**Values of volume per atom, formation energy and density across crystals of three elements**

We ran PET-OMat-S calculations in UPET on 10 crystals of three elements and collected their volume per atom, formation energy and density in the table below. Unlike the other columns, the mean atomic mass is simply worked out from the formula.

| crystal | structure | volume per atom (Å³) | formation energy (eV/atom) | density (g/cm³) | mean atomic mass (u) |
|---|---|---|---|---|---|
| Pt6WMo2 | C2/m | 15.39 | -0.37 | 18.5 | 171.80 |
| TiW5N6 | P-31m | 10.11 | -0.51 | 14.4 | 87.59 |
| Pd2PtBi3 | R-3c | 23.38 | -0.28 | 12.2 | 172.48 |
| NiPdSi | P-62m | 12.73 | -0.62 | 8.4 | 64.40 |
| SrNi2As2 | I4/mmm | 17.94 | -0.66 | 6.6 | 70.97 |
| Nb2VB3 | I4/mmm | 11.62 | -0.48 | 6.4 | 44.86 |
| Ge2SnTe3 | P4/mmm | 29.08 | -0.13 | 6.2 | 107.80 |
| Zn5Te3Se2 | R3m | 27.18 | -0.55 | 5.3 | 86.76 |
| GaInP2 | Pmc2_1 | 23.53 | -0.31 | 4.3 | 61.62 |
| K4BeAs2 | R-3m | 35.14 | -0.42 | 2.1 | 45.04 |

Where the volume per atom is larger, the density is usually lower. For Pd2PtBi3 and Nb2VB3 the rule breaks down. The volume per atom is 23.38 Å³ for Pd2PtBi3 and 11.62 Å³ for Nb2VB3, while the density is 12.2 g/cm³ for Pd2PtBi3 and 6.4 g/cm³ for Nb2VB3, so the density of Pd2PtBi3 is higher. The higher density of Pd2PtBi3 compared with Nb2VB3, despite its larger volume per atom, comes from its heavier atoms: 172.48 u on average against 44.86 u. Density is the mean atomic mass divided by the volume per atom, so nothing else is needed to explain it. The volume per atom ranges from 10.11 Å³ for TiW5N6 up to 35.14 Å³ for K4BeAs2.